**Calculated minimum optical phonon frequency and mean nearest-neighbour distance of crystals that contain palladium**

This table gives the minimum optical phonon frequency and mean nearest-neighbour distance of 10 crystals that contain palladium, as obtained from PET-OMat-S calculations carried out in UPET 0.3.1. Unlike the other columns, the mean atomic mass does not come from the calculations but simply from the formula.

```
crystal     structure  min. optical phonon at Γ (cm⁻¹)  mean nearest-neighbour distance (Å)  mean atomic mass (u)
Li3Al2Pd3        Pmm2                             82.8                                2.646                    49
MnFe2Ni4Pd       Pmmm                            106.3                                2.501                    63
Cs2PdC2         P-3m1                             25.1                                2.258                    79
FePd            P-3m1                            -77.6                                2.600                    81
Cu7Ag2Pd3       P-4m2                             67.8                                2.638                    82
PdPtSi2        P4/mmm                             48.5                                2.655                    89
Ni4PdPt2          R3m                             41.4                                2.552                   104
In4CuPd          I422                             62.8                                2.826                   105
Ni2AuPd         I-4m2                            126.5                                2.658                   105
InAu2PdSn4       P2/m                             19.0                                2.789                   136
```

The mean nearest-neighbour distance is largest for In4CuPd (2.826 Å) and smallest for Cs2PdC2 (2.258 Å). In most cases, a higher mean atomic mass goes together with a larger mean nearest-neighbour distance. The trend does not hold for Ni4PdPt2 and Li3Al2Pd3. Although Ni4PdPt2 has the higher mean atomic mass of the two (104 u against 49 u), its mean nearest-neighbour distance is smaller than that of Li3Al2Pd3 (2.552 Å against 2.646 Å).

Readers new to phonon tables should keep in mind that a negative entry does not describe a real vibration. It stands for an imaginary frequency, and its presence shows that the structure is not stable in the form given.